### Crystals that contain silver: mean nearest-neighbour distance, formation energy, density of states near the Fermi level and Fermi velocity

We look at 8 crystals that contain silver. Their mean nearest-neighbour distance, formation energy, density of states near the Fermi level and Fermi velocity were calculated with PBE. The code was VASP.

```
crystal            mean nearest-neighbour distance (Å)  formation energy (eV/atom)  DOS within 0.2 eV of the Fermi level (states/eV per atom)  mean Fermi velocity (×10⁵ m/s)
Ag3W (I4/mmm)                                     2.85                       0.848                                                        1.0                            2.19
LiAg2Sn (Heusler)                                 2.89                      -0.233                                                        0.2                           11.57
Ag2AuRu (Pmm2)                                    2.73                       0.343                                                        0.7                            3.57
MgAg2Au (Heusler)                                 2.86                      -0.234                                                        0.3                           12.30
YAg2 (I4/mmm)                                     3.05                      -0.337                                                        0.4                            5.56
ScAg (CsCl type)                                  2.98                      -0.282                                                        0.9                            4.30
AgPt (WC type)                                    2.81                      -0.032                                                        0.4                            8.31
TiAl2Ag (P3m1)                                    2.82                      -0.044                                                        0.9                            2.31
```

The formation energy ranges from -0.337 eV/atom for YAg2 to 0.848 eV/atom for Ag3W. As a rule, a larger mean nearest-neighbour distance comes with a lower formation energy. The rule is not strict. Compare Ag3W with AgPt. Ag3W has the larger mean nearest-neighbour distance: 2.85 Å against 2.81 Å. Its formation energy is higher, though: 0.848 eV/atom against -0.032 eV/atom. Ag3W and MgAg2Au have nearly the same mean nearest-neighbour distance: 2.85 Å and 2.86 Å. Their formation energy differs clearly: 0.848 eV/atom against -0.234 eV/atom.